Results for crystals of three elements: minimum direct gaps

The table lists minimum direct gaps for 10 crystals of three elements, calculated with rVV10 in Quantum ESPRESSO 7.5. Mean atomic mass comes from the formula alone, not from the calculations.

```json
[
  {"crystal": "SnPb2I6", "structure": "P-3m1", "minimum direct gap (eV)": 1.8, "mean atomic mass (u)": 143.83},
  {"crystal": "CdPbTe2", "structure": "P6_3mc", "minimum direct gap (eV)": 0.9, "mean atomic mass (u)": 143.70},
  {"crystal": "WMoTe4", "structure": "Cm", "minimum direct gap (eV)": 1.0, "mean atomic mass (u)": 131.70},
  {"crystal": "WTeSe", "structure": "P6_3mc", "minimum direct gap (eV)": 1.2, "mean atomic mass (u)": 130.14},
  {"crystal": "ZrHf3S8", "structure": "P-3m1", "minimum direct gap (eV)": 1.5, "mean atomic mass (u)": 73.60},
  {"crystal": "Hf3TiS8", "structure": "P-3m1", "minimum direct gap (eV)": 0.4, "mean atomic mass (u)": 69.98},
  {"crystal": "ZnSn3O4", "structure": "P4mm", "minimum direct gap (eV)": 1.6, "mean atomic mass (u)": 60.69},
  {"crystal": "CdCO3", "structure": "R-3c", "minimum direct gap (eV)": 3.4, "mean atomic mass (u)": 34.48},
  {"crystal": "LiZnN", "structure": "half-Heusler", "minimum direct gap (eV)": 0.4, "mean atomic mass (u)": 28.78},
  {"crystal": "ZnH6C2", "structure": "P2_1/c", "minimum direct gap (eV)": 4.2, "mean atomic mass (u)": 10.61}
]
```

In this set, the mean atomic mass does not follow the minimum direct gap in any clear way.